### A look at mean nearest-neighbour distance and surface energy in films with (001) faces that contain cobalt

What follows are the calculated mean nearest-neighbour distance and surface energy of 8 films with (001) faces that contain cobalt. The method was CHGNet 0.3.0, and the program was the chgnet package.

| crystal | crystal structure | film | mean nearest-neighbour distance (Å) | surface energy (J/m²) |
|---|---|---|---|---|
| CoS2(001) | Pa-3 | 8.1 Å | 2.17 | 0.472 |
| Co2Si(001) | Pnma | 10.5 Å | 2.29 | 1.820 |
| CoSi(001) | P2_13 | 8.9 Å | 2.29 | 0.936 |
| CoNiAs2(001) | Pnnm | 3.6 Å | 2.30 | 0.812 |
| Co2SiGe(001) | P2_1 | 9.0 Å | 2.31 | 1.126 |
| CoNi(001) | Fd-3m | 5.2 Å | 2.42 | 1.859 |
| Co(001) | fcc | 13.8 Å | 2.44 | 1.609 |
| Co3Ir2(001) | Immm | 19.4 Å | 2.45 | 2.165 |

Crystals with a higher surface energy tend to have a larger mean nearest-neighbour distance as well. Compare Co2Si(001) with Co2SiGe(001). The surface energy is 1.820 J/m² for Co2Si(001) and 1.126 J/m² for Co2SiGe(001). The mean nearest-neighbour distance is 2.29 Å for Co2Si(001) and 2.31 Å for Co2SiGe(001). So Co2Si(001) has the higher surface energy but the smaller mean nearest-neighbour distance. The mean nearest-neighbour distance spans a range from 2.17 Å for CoS2(001) to 2.45 Å for Co3Ir2(001).